We calculated Young's modulus and transverse speed of sound for 13 crystals that contain vanadium with MACE-MPA-0. MACE was used for all runs. The results are listed below.

| crystal | structure | Young's modulus (GPa) | transverse speed of sound (km/s) |
|---|---|---|---|
| V2Ir3Ru3 | R-3m | 449.78 | 3.5 |
| VMoP2 | Imm2 | 330.89 | 4.6 |
| HfVN2 | Pmmn | 294.67 | 3.3 |
| HfV4CN4 | R3m | 285.30 | 3.7 |
| V4CN3 | Cmmm | 276.96 | 4.1 |
| VCrP2 | Imm2 | 256.10 | 4.4 |
| ZrVCo2Si2 | Pmn2_1 | 211.26 | 3.5 |
| Ti3V3Si2Ge | P-62m | 201.10 | 3.8 |
| VFeAs2 | Pmn2_1 | 183.24 | 3.2 |
| NbVCS | R3m | 171.79 | 3.3 |
| VCo3Ni2SiGe2 | Pm | 139.51 | 2.5 |
| HfV3Se8 | P1 | 61.01 | 1.9 |
| TiVSi | half-Heusler | 45.33 | 2.0 |

The highest transverse speed of sound is found for VMoP2, with 4.6 km/s. The lowest is found for HfV3Se8, with 1.9 km/s. Crystals with a higher Young's modulus mostly have a higher transverse speed of sound as well. Compare V2Ir3Ru3 with VCrP2. The Young's modulus is 449.78 GPa for V2Ir3Ru3 and 256.10 GPa for VCrP2. The transverse speed of sound is 3.5 km/s for V2Ir3Ru3 and 4.4 km/s for VCrP2, so V2Ir3Ru3 has the lower transverse speed of sound despite its higher Young's modulus.